## Results for germanium-doped crystals that contain selenium: maximum atomic spin moment and distance to the site's neighbours

We calculated the maximum atomic spin moment and distance to the site's neighbours of 6 germanium-doped crystals that contain selenium with r2SCAN, using the unnamed code. The values are collected below.

\begin{tabular}{lrrrr}
\hline
crystal & crystal structure & defect & max. spin moment of an atom (μB) & mean distance to neighbours (Å) \\
\hline
BeSe & zinc blende & Ge-doped, cell of 54 atoms & 0.452 & 2.31 \\
LaGaSe2O & Pca2\_1 & Ge-doped, cell of 40 atoms & 0.175 & 2.52 \\
MgAlInSe4 & I-4 & Ge-doped, cell of 56 atoms & 0.169 & 2.53 \\
ZnAlGaSe4 & I-4 & Ge-doped, cell of 35 atoms & 0.157 & 2.54 \\
Ga2TeSe2 & I4\_1md & Ge-doped, cell of 40 atoms & 0.209 & 2.61 \\
MgSe & zinc blende & Ge-doped, cell of 54 atoms & 0.736 & 2.68 \\
\hline
\end{tabular}

We see no clear link between the maximum atomic spin moment and the distance to the site's neighbours among these crystals.